For 16 crystals that contain gallium we calculated the estimated Vickers hardness, band gap and Poisson's ratio with PBEsol, using the unnamed plane-wave code, and collected the results in the table below.

| crystal | structure | estimated Vickers hardness (GPa) | band gap (eV) | Poisson's ratio |
|---|---|---|---|---|
| Al2Ga3BN6 | P3m1 | 19 | 2.74 | 0.2500 |
| Al6GaBP8 | F-43m | 8 | 1.02 | 0.2619 |
| Ga5AsP4 | R3m | 8 | 1.25 | 0.2416 |
| AlGa5As2P4 | Cm | 7 | 1.29 | 0.2476 |
| Ga2AsP | I-42d | 7 | 1.10 | 0.2415 |
| Ga5InP6 | P3m1 | 7 | 0.84 | 0.2543 |
| Al2Ga4As3P3 | C2 | 7 | 1.30 | 0.2530 |
| AlGa5As3P2N | Pm | 7 | 0.00 | 0.2653 |
| Ga4As3P | Amm2 | 7 | 0.70 | 0.2418 |
| GaInAsN | Pmc2_1 | 6 | 0.00 | 0.3106 |
| Ga4In3P7 | R3m | 6 | 0.76 | 0.2668 |
| Ga6Sb3As2P | P3m1 | 5 | 0.00 | 0.2489 |
| Al2Ga2Sb3P | Cmm2 | 5 | 0.17 | 0.2627 |
| GaIn2As3 | P3m1 | 4 | 0.00 | 0.2828 |
| Ga4In2Sb3As3 | P3m1 | 4 | 0.00 | 0.2703 |
| AlGaInSb3 | P3m1 | 4 | 0.00 | 0.2760 |

The Poisson's ratio ranges from 0.2415 for Ga2AsP to 0.3106 for GaInAsN. The band gap and the Poisson's ratio mostly move in opposite directions: a larger band gap usually comes with a lower Poisson's ratio. Ga4In3P7 and Ga6Sb3As2P go against this tendency. Ga4In3P7 has the larger band gap of the two (0.76 eV against 0.00 eV), yet its Poisson's ratio (0.2668) is higher than that of Ga6Sb3As2P (0.2489). The 6 crystals that contain indium have a mean Poisson's ratio of 0.2768. The others have a mean of 0.2514.